The table lists 11 crystals that contain iodine. For each, the mean nearest-neighbour distance and effective electron mass come from AM05 calculations run in SIESTA.

```
crystal                    mean nearest-neighbour distance (Å)  electron mass (mₑ)
SrTlI3 (Cmcm)                                            3.278               0.479
Sr4IBr7 (Cm)                                             3.074               0.334
KCaIBr2 (Pmma)                                           2.978               0.361
TlPbI3 (Cmcm)                                            3.255               0.329
RbCaIBr2 (Pmma)                                          3.024               0.341
Ca4IBr7 (Cm)                                             2.912               0.800
CsGeI3 (cubic perovskite)                                3.196               0.077
CsPbI3 (I4/mcm)                                          3.346               0.185
K4H3I (Pm-3m)                                            3.214               0.526
SrTl2PbI6 (C2/m)                                         3.263               0.347
Mg4IBr7 (Cm)                                             2.680               0.283
```

Sorting by effective electron mass does not sort the mean nearest-neighbour distance in any recognizable way. CsPbI3 has the largest mean nearest-neighbour distance in the table (3.346 Å). The smallest mean nearest-neighbour distance belongs to Mg4IBr7 (2.680 Å). Down one group, with the rest of the formula fixed, the mean nearest-neighbour distance rises at each step: Mg4IBr7 2.680 Å, Ca4IBr7 2.912 Å, Sr4IBr7 3.074 Å.